### Crystals that contain aluminium: elastic constant C13, elastic constant C33, Young's modulus and band gap

We calculated the elastic constant C13, elastic constant C33, Young's modulus and band gap of 6 crystals that contain aluminium with r2SCAN, using the unnamed code. The table collects the results.

\begin{tabular}{lrrrrr}
\hline
crystal & structure & C13 (GPa) & C33 (GPa) & Young's modulus (GPa) & band gap (eV) \\
\hline
AlCoCuRu & P4mm & 166.2 & 252.63 & 215.6 & 0.0 \\
AlInSbAs & P3m1 & 27.4 & 119.83 & 76.2 & 0.3 \\
Al3AsN2 & I-4m2 & 119.8 & 157.35 & 188.2 & 0.0 \\
Sc2AlN3 & I4/mmm & 134.9 & 408.10 & 406.0 & 0.7 \\
AlInAsP & P3m1 & 36.2 & 151.41 & 95.6 & 1.3 \\
AlP & NiAs type & 63.0 & 226.57 & 143.1 & 0.0 \\
\hline
\end{tabular}

The Young's modulus ranges from 76.2 GPa for AlInSbAs up to 406.0 GPa for Sc2AlN3. Crystals with a higher elastic constant C13 mostly have a higher Young's modulus too. Sc2AlN3 and AlCoCuRu are one counterexample. The elastic constant C13 of AlCoCuRu (166.2 GPa) is higher than that of Sc2AlN3 (134.9 GPa), but the Young's modulus of AlCoCuRu (215.6 GPa) is lower than that of Sc2AlN3 (406.0 GPa). Averaged over the 3 crystals that contain arsenic, the Young's modulus is 120.0 GPa. Over the remaining ones it is 254.9 GPa.